### Selected crystals of space group I-4m2: calculated densities of states near the Fermi level

Values of densities of states near the Fermi level are given for 13 crystals of space group I-4m2. They were obtained from LAK calculations run in VASP. The atomic positions and cell shapes come from an earlier relaxation with r2SCAN. Mean atomic masses are derived from the formulas, not from the calculations.

```
crystal,DOS within 0.2 eV of the Fermi level (states/eV per atom),mean atomic mass (u)
TiNbO4,0.415,34.1
SrMnAuAs2,0.254,97.9
NbVO4,0.183,34.6
SrMnAgAs2,0.258,80.1
SrMnCuAs2,0.229,71.2
In2GeTe4,0.470,116.1
SnSbO4,0.179,50.7
In2SnTe4,0.340,122.7
ZrPtRuSi2,0.341,88.7
TiMoN,0.445,52.6
Ga3AsN2,0.061,52.0
InSnO4,1.116,49.6
GeAs2Te2S2,0.322,77.4
```

The mean atomic mass does not follow the density of states near the Fermi level in any consistent way here. The density of states near the Fermi level ranges from 0.061 states/eV per atom for Ga3AsN2 to 1.116 states/eV per atom for InSnO4.